## Band gap, electron affinity and ionisation energy in a set of films that contain hydrogen

All values in the table are calculated results: the band gap, electron affinity and ionisation energy of 9 films that contain hydrogen, obtained with HSE06@PBE in GPAW. The structures we used were relaxed beforehand with a different method, PBE.

```
crystal        crystal structure    film  band gap (eV)  electron affinity (eV)  ionisation energy (eV)
CaHF(110)           half-Heusler   9.7 Å          4.866                    0.79                     5.7
CaH2(100)                   Pnma   8.9 Å          4.348                    1.69                     6.0
Rb5H4Cl(001)              I4/mmm   6.2 Å          3.657                    0.67                     4.3
AlH3(11-20)                 R-3c   4.5 Å          4.127                    2.96                     7.1
CaMgH4(001)               P2_1/m  12.0 Å          3.857                    1.62                     5.5
Cs2HF(11-20)                R-3m   4.4 Å          3.191                    0.63                     3.8
Na3HF2(001)                 C2/m  19.0 Å          4.726                    0.71                     5.4
SrH2(111)               fluorite  10.2 Å          2.597                    2.19                     4.8
CsRbH2(11-20)               R-3m  11.0 Å          2.952                    0.78                     3.7
```

In general, the electron affinity and the ionisation energy go up together, although not in every case. One case that goes against this is SrH2(111) compared with CaHF(110). With an electron affinity of 2.19 eV against 0.79 eV, SrH2(111) has the larger electron affinity, but its ionisation energy of 4.8 eV is lower than the 5.7 eV of CaHF(110). On average, the electron affinity is 0.71 eV for the 3 crystals that contain fluorine and 1.65 eV for the rest.